Each row is one of 8 crystals that contain barium, and the columns give the minimum direct gap, formation energy and effective electron mass. The numbers are calculated, using revTPSS as implemented in VASP.

```json
[
  {"crystal": "Ba2Ta2O7 (Fd-3m)", "minimum direct gap (eV)": 1.210, "formation energy (eV/atom)": -2.869, "electron mass (mₑ)": 0.8},
  {"crystal": "BaAl2SnO6 (I-42m)", "minimum direct gap (eV)": 0.749, "formation energy (eV/atom)": -2.440, "electron mass (mₑ)": 0.2},
  {"crystal": "BaHfAl2O6 (I-42m)", "minimum direct gap (eV)": 3.382, "formation energy (eV/atom)": -2.988, "electron mass (mₑ)": 1.7},
  {"crystal": "BaZrAl2O6 (I-42m)", "minimum direct gap (eV)": 2.984, "formation energy (eV/atom)": -2.993, "electron mass (mₑ)": 1.9},
  {"crystal": "Ba2ZrPbO6 (Fm-3m)", "minimum direct gap (eV)": 2.350, "formation energy (eV/atom)": -2.563, "electron mass (mₑ)": 0.4},
  {"crystal": "BaSrIN (R3m)", "minimum direct gap (eV)": 1.570, "formation energy (eV/atom)": -1.159, "electron mass (mₑ)": 0.6},
  {"crystal": "BaSn2PbO6 (I4mm)", "minimum direct gap (eV)": 1.225, "formation energy (eV/atom)": -1.947, "electron mass (mₑ)": 0.2},
  {"crystal": "BaSn2PbO6 (Amm2)", "minimum direct gap (eV)": 1.677, "formation energy (eV/atom)": -1.864, "electron mass (mₑ)": 0.3}
]
```

As a rough pattern, crystals with a larger effective electron mass tend to have a lower formation energy, though not every pair follows it. One pair that breaks the pattern is BaSrIN and BaAl2SnO6. The effective electron mass of BaSrIN is 0.6 mₑ and that of BaAl2SnO6 is 0.2 mₑ, yet the formation energy of BaSrIN, -1.159 eV/atom, is higher than the -2.440 eV/atom of BaAl2SnO6. If we split the table, the 3 crystals that contain tin average 0.2 mₑ in effective electron mass, and the others average 1.1 mₑ.